Table of calculated maximum zone-centre phonon frequency without LO shift, elastic constant C11 and longitudinal speed of sound: crystals that contain mercury

Listed below are the maximum zone-centre phonon frequency without LO shift, elastic constant C11 and longitudinal speed of sound of 15 crystals that contain mercury, as calculated with Stillinger-Weber in LAMMPS 22 Jul 2025.

| crystal | structure | max. phonon at Γ, no LO shift (cm⁻¹) | C11 (GPa) | longitudinal speed of sound (km/s) |
|---|---|---|---|---|
| Hg2SeS | P3m1 | 338.66 | 89.76 | 3.3 |
| Cd4HgTe4Se | R3m | 234.49 | 73.79 | 3.4 |
| Hg6TeSe4S | P3m1 | 330.58 | 75.20 | 3.0 |
| Hg2SeS | P-4m2 | 338.29 | 90.49 | 3.3 |
| ZnCd2Hg3Te6 | P3m1 | 259.77 | 71.36 | 3.1 |
| Zn2CdHg3Se6 | P3m1 | 313.05 | 96.35 | 3.5 |
| Cd5HgSe2S4 | P3m1 | 373.56 | 107.97 | 4.3 |
| Hg4TeS3 | P-4m2 | 343.74 | 82.10 | 3.3 |
| HgTe | wurtzite | 170.78 | 62.67 | 2.8 |
| HgCdTe2 | P-4m2 | 193.58 | 67.39 | 3.1 |
| Zn3Hg3Se2S4 | P3m1 | 445.57 | 114.23 | 4.2 |
| Cd5HgSeS5 | P3m1 | 377.15 | 111.72 | 4.5 |
| Hg4Te3Se | R3m | 202.33 | 66.84 | 2.8 |
| Cd4HgTe5 | P3m1 | 203.56 | 68.99 | 3.3 |
| Zn3HgSe4 | P-4m2 | 328.62 | 100.97 | 3.9 |

A broad positive relation between elastic constant C11 and longitudinal speed of sound is seen: the crystals with a higher elastic constant C11 mostly show a higher longitudinal speed of sound. The tendency does not hold for Hg6TeSe4S and Cd4HgTe5. With an elastic constant C11 of 75.20 GPa, Hg6TeSe4S exceeds Cd4HgTe5 (68.99 GPa), but its longitudinal speed of sound, 3.0 km/s, is lower than that of Cd4HgTe5, 3.3 km/s. In the comparison of Hg2SeS (P3m1) with Cd4HgTe4Se, a similar deviation is observed. The higher elastic constant C11 is found for Hg2SeS (P3m1), with 89.76 GPa against 73.79 GPa, while the longitudinal speed of sound of Hg2SeS (P3m1), 3.3 km/s, is lower than the 3.4 km/s calculated for Cd4HgTe4Se. When the table is divided into the 8 crystals that contain tellurium and the others, mean longitudinal speeds of sound of 3.1 km/s and 3.9 km/s are found, respectively.

Calculations of this kind do not show whether all of these crystals can be made, and some of them exist only on paper.